## Band gaps across a set of crystals that contain scandium

The table summarizes LDA results from GPAW for the band gaps of 17 crystals that contain scandium. We used crystal structures relaxed earlier with r2SCAN. The mean atomic mass is not a calculated result but follows directly from the chemical formula. Band gaps calculated with LDA are usually smaller than measured ones.

```
crystal     structure  band gap (eV)  mean atomic mass (u)
ScTaGa2Ag2     Pmc2_1            0.0                 96.85
CsScSe2          R-3m            1.2                 83.95
ScHfGa4          Pmma            0.0                 83.72
ScGa2InSe6      P-3m1            0.0                 77.30
ScAg2BiS4        P2/m            0.6                 74.74
Ba2ScBiO6      P4/mmm            0.0                 62.46
Sc4Mn7Al        P-3m1            0.0                 49.28
Y6ScGaN8         P2/m            0.3                 47.51
LuScNb2O8          P2            3.5                 44.48
LuYScAlO6          R3            4.3                 43.18
Sc2Ga3InN6         R3            1.9                 41.50
Sr2ScNbO6       Fm-3m            2.7                 40.91
YSc2AlInN5       Imm2            0.7                 39.07
ScGaN2           P3m1            2.1                 35.67
Sc2Al3InN6       C2/m            2.0                 30.81
ScVO4          I4_1/a            2.3                 26.65
ScAlN2         Pca2_1            1.6                 24.99
```

Of the crystals in the table, 5 contain oxygen. Their mean band gap is 2.6 eV, against 0.9 eV for the others. Broadly, crystals with a larger band gap tend to have a lower mean atomic mass. Still, there are departures from the trend, such as LuYScAlO6 and ScAlN2. Here LuYScAlO6 has the larger band gap, at 4.3 eV against 1.6 eV, while its mean atomic mass is higher, at 43.18 u against 24.99 u.